All values below come from PBEsol calculations in Quantum ESPRESSO and give the mean nearest-neighbour distance, elastic constant C11, elastic constant C12 and transverse speed of sound of 8 crystals that contain lithium.

| crystal | mean nearest-neighbour distance (Å) | C11 (GPa) | C12 (GPa) | transverse speed of sound (km/s) |
|---|---|---|---|---|
| NaLiBr2 (P4/mmm) | 2.85 | 43 | 19 | 2.08 |
| RbLiSe (P4/nmm) | 2.90 | 47 | 11 | 1.97 |
| LiGa (Fd-3m) | 2.66 | 70 | 38 | 2.71 |
| LiAlSn (half-Heusler) | 2.76 | 81 | 31 | 2.91 |
| LiBeAs (P4/nmm) | 2.42 | 159 | 6 | 3.22 |
| LiBiO3 (R3c) | 2.03 | 175 | 47 | 2.96 |
| LiAl2Ir (Heusler) | 2.59 | 187 | 124 | 2.94 |
| LiNbO3 (cubic perovskite) | 2.12 | 443 | 74 | 4.97 |

Across the table, transverse speeds of sound and mean nearest-neighbour distances mostly move in opposite directions. Compare LiAlSn with LiGa: the transverse speed of sound of LiAlSn is higher at 2.91 km/s (against 2.71 km/s), but its mean nearest-neighbour distance of 2.76 Å is larger than the 2.66 Å of LiGa. Of all entries, RbLiSe has the largest mean nearest-neighbour distance, 2.90 Å, and LiBiO3 the smallest, 2.03 Å.